The table below lists the mean nearest-neighbour distance and band gap of 11 crystals of space group Pnma, calculated at the PBEsol level with the unnamed plane-wave code. The mean atomic mass is not a calculated result: it follows directly from the chemical formula.

```
crystal  mean nearest-neighbour distance (Å)  mean atomic mass (u)  band gap (eV)
MgSiO3                                1.8388                    20           5.78
PbBr2                                 2.9745                   122           3.05
Cs2O                                  2.6823                    94           1.66
PbH2                                  1.9847                    70           0.78
CaHfS3                                2.5544                    63           0.46
AlSiP3                                2.2587                    30           0.15
MoAs                                  2.5252                    85           0.00
CaGaPt                                2.7060                   102           0.00
FeP                                   2.2044                    43           0.00
Li2MgP                                2.5517                    17           0.00
ZrRuP                                 2.5011                    74           0.00
```

PbBr2 shows the largest mean nearest-neighbour distance in the table, at 2.9745 Å, whilst MgSiO3 shows the smallest, at 1.8388 Å. A higher mean atomic mass tends to go with a larger mean nearest-neighbour distance, although not in every case. This does not hold for every pair. PbH2 has the higher mean atomic mass (70 u against 17 u for Li2MgP), yet its mean nearest-neighbour distance is smaller: 1.9847 Å against 2.5517 Å. Measured band gaps are usually larger than those obtained with PBEsol.